Crystals that contain niobium and their calculated Young's modulus, Poisson's ratio, longitudinal speed of sound and Debye temperature

Calculations with MACE at the MACE-MPA-0 level yielded the Young's modulus, Poisson's ratio, longitudinal speed of sound and Debye temperature reported below for 13 crystals that contain niobium.

```
crystal,structure,Young's modulus (GPa),Poisson's ratio,longitudinal speed of sound (km/s),elastic Debye temperature (K)
Nb2Se5,Pbam,15,0.145,1.87,127
ScHf2Nb,Pmm2,99,0.352,4.09,236
La3YTa2Nb2O16,C2,133,0.317,5.36,386
Sc2TaNbO8,P1,181,0.305,6.64,509
HfTiNb4Mn2P4,Pm,201,0.299,5.86,427
Nb3Pd4WSi4,Pm,213,0.337,5.86,397
TiNbMo2N4,Cm,232,0.365,7.20,509
NbAs,I4_1md,244,0.270,6.18,443
KNbO3,cubic perovskite,251,0.237,8.11,662
Na2TaNbO6,Fm-3m,253,0.270,7.63,608
Nb4AsP3,Cm,268,0.280,6.99,509
HfTa2NbV2C4,Pc,291,0.307,6.15,468
TaNb2VC2N2,Pm,296,0.344,7.16,528
```

- Among the crystals in the table, TaNb2VC2N2 has the highest Young's modulus (296 GPa), whereas Nb2Se5 has the lowest (15 GPa).
- Across the table, the Young's modulus generally follows the Debye temperature: where the Debye temperature is higher, the Young's modulus is usually higher too.
- This trend does not hold for every pair, however. Of Sc2TaNbO8 and NbAs, Sc2TaNbO8 has the higher Debye temperature (509 K against 443 K), yet its Young's modulus (181 GPa) is lower than that of NbAs (244 GPa).